### Calculated mean nearest-neighbour distance, Young's modulus, bulk modulus and effective electron mass for crystals that contain tin

The mean nearest-neighbour distance, Young's modulus, bulk modulus and effective electron mass in the following table were computed in the unnamed plane-wave code with PBEsol, for 6 crystals that contain tin.

| crystal | structure | mean nearest-neighbour distance (Å) | Young's modulus (GPa) | bulk modulus (GPa) | electron mass (mₑ) |
|---|---|---|---|---|---|
| Si3Ge2SnN8 | C2/m | 1.856 | 451 | 254.7 | 0.34 |
| SiGeSn2O8 | Immm | 1.863 | 293 | 224.8 | 0.23 |
| SiGeSn2O8 | P-1 | 1.857 | 298 | 213.5 | 0.24 |
| ThSn2O6 | P-31m | 2.104 | 174 | 166.6 | 0.45 |
| MgSnO3 | R-3 | 2.044 | 199 | 150.7 | 0.29 |
| Ba3SnO5 | I4/mcm | 2.283 | 90 | 67.6 | 0.42 |

There is no exception here: the crystals follow the opposite order in Young's modulus to the one in mean nearest-neighbour distance. The smallest mean nearest-neighbour distance belongs to Si3Ge2SnN8, at 1.856 Å. The largest belongs to Ba3SnO5, at 2.283 Å.